Below are volume per atom, bulk modulus and density of 11 crystals of space group P4/nmm that contain tellurium. The values come from PBEsol calculations run in the unnamed plane-wave code.

```
crystal     volume per atom (Å³)  bulk modulus (GPa)  density (g/cm³)
La2SbTe3                   30.36                60.7              7.1
ThBiTe                     30.15                74.2             10.4
BaCuTe2                    29.39                40.9              6.4
KAgTe                      29.26                26.0              5.2
ThSbTe                     28.87                78.3              9.2
ThInTe                     28.44                74.9              9.2
ThAsTe                     26.42                84.8              9.1
ThPTe                      25.34                85.7              8.5
NaAgTe                     24.77                32.9              5.8
Na2Ag2TeSe                 23.01                36.0              5.6
ThTeO                      21.02               101.2              9.9
```

In most pairs of crystals, the one with the higher density also has the higher bulk modulus. An exception: ThBiTe has a higher density than ThPTe (10.4 g/cm³, 8.5 g/cm³), while its bulk modulus of 74.2 GPa is lower than the 85.7 GPa of ThPTe.